# Point defects in crystals that contain aluminium: calculated maximum gap near the Fermi level and maximum atomic spin moment

The maximum gap near the Fermi level and maximum atomic spin moment shown here for 9 point defects in crystals that contain aluminium were not measured but calculated, with PBE0 as implemented in VASP. The calculations used structures that had previously been relaxed with PBEsol.

```
crystal      crystal structure                                      defect  max. gap near the Fermi level (eV)  max. spin moment of an atom (μB)
AlIn2N3                 Cmc2_1  In vacancy (site 2 of 2), cell of 23 atoms                               0.700                              0.56
AlAs                  wurtzite                  Ge-doped, cell of 36 atoms                               1.104                              0.14
ZnAl2Te2Se2                 C2                                      10% Si                               1.150                              0.14
AlGa2As3                  P3m1           As interstitial, cell of 25 atoms                               1.282                              0.32
LiAlS2                     R3m                  Pb-doped, cell of 28 atoms                               1.788                              0.29
ScAl7N8                     Cm                                    14.3% Hg                               2.457                              0.22
ScAl3O6                     R3                  Ge-doped, cell of 40 atoms                               3.516                              0.35
Al5GaN6                   P31m                                     16.7% C                               4.027                              0.32
AlN                  rock salt                   C-doped, cell of 32 atoms                               5.111                              0.20
```

The maximum atomic spin moment did not follow the maximum gap near the Fermi level in any recognizable way among these crystals.